# Calculated minimum direct gap, volume per atom and effective electron mass of crystals that contain indium

Below are 12 crystals that contain indium. Their minimum direct gap, volume per atom and effective electron mass were calculated using PBE as implemented in VASP.

```
crystal            minimum direct gap (eV)  volume per atom (Å³)  electron mass (mₑ)
Sr2InSbN4 (C2/m)                     0.615                  14.9                 0.1
AlInO3 (Imma)                        1.756                  10.3                 0.3
Al3GaIn2P2N4 (P1)                    1.445                  15.2                 0.2
GaInO3 (R32)                         1.571                  11.7                 0.2
YScIn2N4 (Cm)                        1.118                  13.1                 0.1
LuGaIn2O6 (R3)                       2.064                  12.5                 0.2
AlIn4P5 (Imm2)                       0.837                  25.2                 0.1
Al5InSb6 (P31m)                      0.793                  31.2                 0.2
LuInO3 (R32)                         2.308                  13.7                 0.3
Ga3In2P5 (C2)                        1.033                  22.9                 0.1
ScInF6 (P-3m1)                       4.056                  12.9                 0.6
Sc2AlIn2N5 (R3m)                     2.016                  11.5                 0.6
```

Al5InSb6 has the largest volume per atom in the table (31.2 Å³), and AlInO3 the smallest volume per atom (10.3 Å³). In most cases a crystal with a larger minimum direct gap has a smaller volume per atom. One exception is LuInO3, whose minimum direct gap of 2.308 eV is larger than the 1.571 eV of GaInO3, whilst its volume per atom, 13.7 Å³, is larger than 11.7 Å³. The tendency also fails for ScInF6 and AlInO3, where ScInF6 has the larger minimum direct gap, at 4.056 eV against 1.756 eV, while its volume per atom of 12.9 Å³ is larger than the 10.3 Å³ of AlInO3. Averaged over the 3 crystals that contain phosphorus, the volume per atom is 21.1 Å³. For the others it is 14.6 Å³.